## Results for films with (001) faces that contain germanium: band gap, ionisation energy and electron affinity

For 18 films with (001) faces that contain germanium we calculated the band gap, ionisation energy and electron affinity with PBE in GPAW, and the results are in the table below.

```
crystal,crystal structure,film,band gap (eV),ionisation energy (eV),electron affinity (eV)
SrCaGe(001),Pnma,18.4 Å,0.1,2.53,2.4
Hf2Ge3O10(001),–,"7 Å, Hf at the surface",1.4,3.80,2.4
SiGe2(001),Cmcm,"13.1 Å, H-capped",0.4,4.35,4.0
Si2Ge(001),C2/m,"22.5 Å, H-capped",0.5,4.36,3.8
Si3Ge(001),P2/m,"13.5 Å, H-capped",0.7,4.44,3.7
SiGe(001),Pnma,"6.8 Å, H-capped",0.9,4.56,3.6
GeTe(001),Pnma,8.5 Å,0.6,4.63,4.0
ZrGeSeO3(001),–,"11 Å, Se at the surface",0.3,4.85,4.5
Si3Ge2(001),C2/m,"10.7 Å, H-capped",1.3,4.88,3.6
Ge(001),P4_32_12,"7.2 Å, H-capped",1.4,5.19,3.7
Ge3SeO5(001),–,"11 Å, Se at the surface",1.2,6.32,5.1
Ge5Se2O8(001),–,"9 Å, Se at the surface",1.2,6.32,5.1
Al4GeO8(001),C2/m,22.9 Å,2.0,6.59,4.6
GeO2(001),–,"7 Å, Ge at the surface",0.4,7.05,6.6
Ge2Sn3O10(001),–,"8 Å, Ge at the surface",0.5,7.37,6.9
GeSnO4(001),P2/c,10.1 Å,0.7,7.37,6.6
Si3GeO8(001),Immm,9.2 Å,2.1,7.48,5.4
ZrGeO4(001),I4_1/a,8.0 Å,3.6,7.49,3.8
```

GeSnO4(001) and ZrGeO4(001) have nearly the same ionisation energy (7.37 eV and 7.49 eV), but clearly different electron affinities (6.6 eV and 3.8 eV). There is a rough trend that the electron affinity is larger where the ionisation energy is higher. Si3Ge2(001) and SiGe2(001) go the other way. Although the ionisation energy of Si3Ge2(001) (4.88 eV) is higher than that of SiGe2(001) (4.35 eV), the electron affinity of Si3Ge2(001) (3.6 eV) is smaller than that of SiGe2(001) (4.0 eV). Averaged over the 10 crystals that contain oxygen, the electron affinity is 5.1 eV. For the rest it is 3.6 eV.